The table below lists the distance to the site's neighbours and change in volume per atom of 8 point defects in crystals that contain selenium, all calculated with vdW-DF-cx in SIESTA.

| crystal | crystal structure | defect | mean distance to neighbours (Å) | change in volume (%) |
|---|---|---|---|---|
| Mg5ZnSe6 | Cmmm | 16.7% Br | 2.832 | 3.458 |
| NbWSe4 | P-6m2 | Sb-doped, cell of 24 atoms | 2.764 | 3.427 |
| ZrSe2 | CdI2 type | 25% Lu, +0.75% biaxial strain in the (0001) plane | 2.752 | -0.759 |
| PtSe2 | CdI2 type | Lu-doped, cell of 27 atoms | 2.740 | 6.773 |
| HfSeS | P3m1 | 25% Ga, +1% biaxial strain in the (0001) plane | 2.601 | -1.342 |
| TaMoSe2S2 | P3m1 | 25% Cl, −1.5% biaxial strain in the (0001) plane | 2.553 | 0.311 |
| NbWSe2S2 | P3m1 | 25% Cl | 2.525 | -1.756 |
| InSe | P-6m2 | 25% Re | 2.443 | -9.106 |

On the whole, the change in volume per atom goes up with the distance to the site's neighbours: where the distance to the site's neighbours is larger, the change in volume per atom tends to be larger too. Not every pair fits. Sb-doped NbWSe4 has a distance to the site's neighbours of 2.764 Å and Lu-doped PtSe2 one of 2.740 Å, so the distance to the site's neighbours of Sb-doped NbWSe4 is larger, but the change in volume per atom of Sb-doped NbWSe4 is smaller: 3.427 %, compared with 6.773 % for Lu-doped PtSe2. A similar distance to the site's neighbours does not mean a similar change in volume per atom: ZrSe2 with 25% Lu has 2.752 Å and Lu-doped PtSe2 has 2.740 Å, but their changes in volume per atom are -0.759 % and 6.773 %.